# Results for films that contain tellurium, mean nearest-neighbour distance, electron affinity and minimum direct gap

Below, the mean nearest-neighbour distance, electron affinity and minimum direct gap of 8 films that contain tellurium are shown. These values were obtained from PBEsol calculations in GPAW 26.7.0.

| crystal | crystal structure | film | mean nearest-neighbour distance (Å) | electron affinity (eV) | minimum direct gap (eV) |
|---|---|---|---|---|---|
| CdTe(110) | zinc blende | 11.5 Å | 2.7666 | 3.9 | 1.308 |
| BaTe3(100) | P-42_1m | 11.9 Å | 3.1222 | 4.0 | 0.974 |
| InCuTe2(110) | I-42d | 6.5 Å | 2.5693 | 4.6 | 0.701 |
| Ca2TeSe(11-20) | R3m | 9.5 Å | 2.8157 | 2.8 | 2.488 |
| Cd2HgTeS2(11-20) | P3m1 | 4.3 Å | 2.5033 | 3.7 | 1.839 |
| HfGeTe4(110) | Cmc2_1 | 7.7 Å | 2.7110 | 4.2 | 0.633 |
| Sn4Pb2Te3Se3(110) | P2/m | 7.6 Å | 2.8236 | 4.4 | 0.677 |
| Na2Li2TeSe(11-20) | R3m | 9.4 Å | 2.7044 | 2.2 | 2.251 |

In most cases, a larger minimum direct gap goes with a smaller electron affinity. Exceptions may occur. InCuTe2(110) is an exception. Its minimum direct gap is larger than that of HfGeTe4(110) (0.701 eV against 0.633 eV). Yet its electron affinity, 4.6 eV, is larger than that of HfGeTe4(110), 4.2 eV. The minimum direct gap ranges from 0.633 eV for HfGeTe4(110) to 2.488 eV for Ca2TeSe(11-20).